The net spin moment per atom and degree of spin polarisation near the Fermi level of 10 crystals that contain nickel were computed in VASP at the PBEsol level and are listed here. The crystal structures were relaxed beforehand with PBE. Unlike the other columns, the mean atomic mass follows directly from the formula.

```
crystal             net moment per atom (μB)  degree of spin polarisation (%)  mean atomic mass (u)
Ni3Pd (P6_3/mmc)                       0.563                               83                 70.62
Ni3Pd (Pmmn)                           0.592                               82                 70.62
Ni5Pd3 (I4/mmm)                        0.582                               79                 76.59
Fe2Co3Ni5 (P4/mmm)                     1.421                               78                 58.20
Co3NiCu2 (C2/m)                        0.899                               75                 60.43
Ni3Pt (C2/m)                           0.590                               72                 92.79
FeCo3Ni3Pt (P4mm)                      1.260                               66                 75.48
MnFeCoNi (Amm2)                        2.124                               61                 57.10
MnFe2Ni3 (P2/m)                        1.754                               32                 57.12
Mn3Ni3BiP2 (P-6)                       0.951                               13                 67.98
```

At 83 %, the degree of spin polarisation near the Fermi level of Ni3Pd (P6_3/mmc) is the highest in the set, and at 13 %, that of Mn3Ni3BiP2 is the lowest. In most pairs, the crystal with the larger net spin moment per atom has the lower degree of spin polarisation near the Fermi level. The tendency fails for Fe2Co3Ni5 and Ni3Pt. Although Fe2Co3Ni5 has the larger net spin moment per atom, 1.421 μB against 0.590 μB, its degree of spin polarisation near the Fermi level of 78 % is higher than the 72 % of Ni3Pt. A mean degree of spin polarisation near the Fermi level of 35 % holds for the 3 crystals that contain manganese. The remaining ones average 76 %.